The table below lists the shear modulus and elastic constant C11 of 6 crystals of space group Fd-3m that contain oxygen. All values were calculated with PBE in Quantum ESPRESSO 7.5.

| crystal | shear modulus (GPa) | C11 (GPa) |
|---|---|---|
| SnO2 | 13.9 | 84.7 |
| GeO2 | 31.4 | 130.4 |
| SiO2 | 53.8 | 183.2 |
| La2Si2O7 | 91.0 | 297.9 |
| Sc2Ti2O7 | 94.3 | 365.8 |
| Ga2Ge2O7 | 48.7 | 426.0 |

Of the crystals in the table, Ga2Ge2O7 has the highest elastic constant C11, at 426.0 GPa, and SnO2 has the lowest, at 84.7 GPa. Across most of the table, the crystals with a higher elastic constant C11 are also the ones with a higher shear modulus.

One exception is Ga2Ge2O7 compared with La2Si2O7: its elastic constant C11 is higher, 426.0 GPa against 297.9 GPa, but its shear modulus of 48.7 GPa is lower than the 91.0 GPa of La2Si2O7. The series SiO2 183.2 GPa, GeO2 130.4 GPa, SnO2 84.7 GPa differs only in one element, taken further down the same group each time. Along it, the elastic constant C11 decreases at every step.